**Calculated maximum shift of a host atom, defect formation energy and outward shift of the neighbours of point defects in crystals that contain hydrogen**

So far, 10 point defects in crystals that contain hydrogen have been calculated with PBE in the unnamed code, and their maximum shift of a host atom, defect formation energy and outward shift of the neighbours are listed in the table.

```
crystal	crystal structure	defect	max. shift of a host atom (Å)	defect formation energy (eV)	mean outward shift of neighbours (Å)
Cu2H	R-3m	Cu vacancy, cell of 35 atoms	0.224	0.6	0.040
Mn2HN	R-3m	N vacancy, cell of 27 atoms	0.045	0.8	0.014
CaH2	Pnma	H vacancy (11-fold site), cell of 47 atoms	0.068	1.2	0.010
CuAsH2O4	Pna2_1	O vacancy (site 1 of 4), cell of 31 atoms	1.023	1.2	-0.239
KNaH2S2	Pm	H vacancy (site 2 of 2), cell of 35 atoms	0.719	1.5	-0.051
InHO2	Pmn2_1	H vacancy, cell of 31 atoms	0.059	2.8	-0.009
CsNaH2O2	Pm	O vacancy (6-fold site), cell of 47 atoms	1.179	3.5	-1.169
RbNaH2O2	Pm	O vacancy (5-fold site), +1% biaxial strain in the (001) plane, cell of 35 atoms	1.871	3.6	-1.782
LuHS	P4/nmm	S vacancy, cell of 23 atoms	0.057	3.7	-0.006
AgHF2	R-3m	F vacancy, cell of 51 atoms	0.682	3.7	-0.055
```

In general, the outward shift of the neighbours is smaller where the maximum shift of a host atom is larger, with some exceptions. The trend does not hold for the Cu vacancy in Cu2H and the S vacancy in LuHS. Although the Cu vacancy in Cu2H has the larger maximum shift of a host atom (0.224 Å against 0.057 Å), its outward shift of the neighbours is larger: 0.040 Å against -0.006 Å.